### The band gap and ionisation energy of films with (010) faces that contain sulfur

The following table holds results for 8 films with (010) faces that contain sulfur, namely their band gap and ionisation energy. These were computed with HSE06@PBE in GPAW 26.7.0. Before these calculations, the structures had been relaxed with a different method, PBEsol.

```json
[
  {"crystal": "Pb5SeS4(010)", "crystal structure": "Immm", "film": "5.9 Å", "band gap (eV)": 1.983, "ionisation energy (eV)": 4.6},
  {"crystal": "Ge3Sn3Te3SeS2(010)", "crystal structure": "Cm", "film": "12.4 Å", "band gap (eV)": 1.065, "ionisation energy (eV)": 4.9},
  {"crystal": "Pb2TeS(010)", "crystal structure": "C2/m", "film": "4.4 Å", "band gap (eV)": 2.066, "ionisation energy (eV)": 5.1},
  {"crystal": "ZnCd2SeS2(010)", "crystal structure": "Imm2", "film": "6.1 Å", "band gap (eV)": 2.575, "ionisation energy (eV)": 6.2},
  {"crystal": "Sn2S3(010)", "crystal structure": "Pnma", "film": "3.8 Å", "band gap (eV)": 3.071, "ionisation energy (eV)": 6.4},
  {"crystal": "ZrHfS4(010)", "crystal structure": "P2_1/c", "film": "12.5 Å", "band gap (eV)": 1.937, "ionisation energy (eV)": 7.0},
  {"crystal": "PbSO3(010)", "crystal structure": "P2_1/m", "film": "5.3 Å", "band gap (eV)": 4.392, "ionisation energy (eV)": 7.0},
  {"crystal": "CaCdS2O8(010)", "crystal structure": "Amm2", "film": "10.4 Å", "band gap (eV)": 5.570, "ionisation energy (eV)": 8.9}
]
```

As a general tendency, the band gap and the ionisation energy rise together: crystals whose band gap is larger usually have a higher ionisation energy. One exception is ZnCd2SeS2(010) compared with ZrHfS4(010): its band gap is larger, 2.575 eV against 1.937 eV, but its ionisation energy of 6.2 eV is lower than the 7.0 eV of ZrHfS4(010). At 8.9 eV, the ionisation energy of CaCdS2O8(010) is the highest in this set, while Pb5SeS4(010) has the lowest ionisation energy, 4.6 eV. Among the crystals, 3 contain selenium. Their mean ionisation energy is 5.2 eV, compared with 6.9 eV for the remaining ones.